Below are 17 crystals of two elements. The mean nearest-neighbour distance and maximum zone-centre phonon frequency without LO shift in the table come from revPBE calculations run in Quantum ESPRESSO.

<table>
<tr><th>crystal</th><th>mean nearest-neighbour distance (Å)</th><th>max. phonon at Γ, no LO shift (cm⁻¹)</th></tr>
<tr><td>SrTe (rock salt)</td><td>3.394</td><td>103.9</td></tr>
<tr><td>YBi (rock salt)</td><td>3.185</td><td>132.6</td></tr>
<tr><td>LuTe (rock salt)</td><td>3.034</td><td>138.5</td></tr>
<tr><td>InSb (wurtzite)</td><td>2.903</td><td>161.0</td></tr>
<tr><td>Zr3Hf (Cu3Au type)</td><td>3.214</td><td>163.9</td></tr>
<tr><td>MgAu (CsCl type)</td><td>2.885</td><td>181.3</td></tr>
<tr><td>InAs (zinc blende)</td><td>2.699</td><td>194.1</td></tr>
<tr><td>ScN (rock salt)</td><td>2.266</td><td>273.0</td></tr>
<tr><td>InP (wurtzite)</td><td>2.592</td><td>308.8</td></tr>
<tr><td>GaP (wurtzite)</td><td>2.395</td><td>349.3</td></tr>
<tr><td>ZrN (rock salt)</td><td>2.304</td><td>467.4</td></tr>
<tr><td>HfN (rock salt)</td><td>2.279</td><td>476.3</td></tr>
<tr><td>HfC (zinc blende)</td><td>2.201</td><td>531.6</td></tr>
<tr><td>SnC (zinc blende)</td><td>2.210</td><td>533.5</td></tr>
<tr><td>SnO2 (rutile)</td><td>2.097</td><td>695.1</td></tr>
<tr><td>AlN (wurtzite)</td><td>1.909</td><td>701.5</td></tr>
<tr><td>SiC (wurtzite)</td><td>1.895</td><td>816.2</td></tr>
</table>

The maximum zone-centre phonon frequency without LO shift and the mean nearest-neighbour distance tend to move in opposite directions in this table. The trend breaks for Zr3Hf and LuTe. Although Zr3Hf has the higher maximum zone-centre phonon frequency without LO shift of the two (163.9 cm⁻¹ and 138.5 cm⁻¹), its mean nearest-neighbour distance is larger, at 3.214 Å against 3.034 Å. A further exception is GaP compared with ScN. Its maximum zone-centre phonon frequency without LO shift is higher (349.3 cm⁻¹ vs. 273.0 cm⁻¹), while its mean nearest-neighbour distance is larger (2.395 Å vs. 2.266 Å). SrTe sits at the low end with a maximum zone-centre phonon frequency without LO shift of 103.9 cm⁻¹, and SiC at the high end with 816.2 cm⁻¹. Split the table into the 3 crystals that contain carbon and the others: the mean maximum zone-centre phonon frequency without LO shift is 627.1 cm⁻¹ for the first group and 310.5 cm⁻¹ for the second.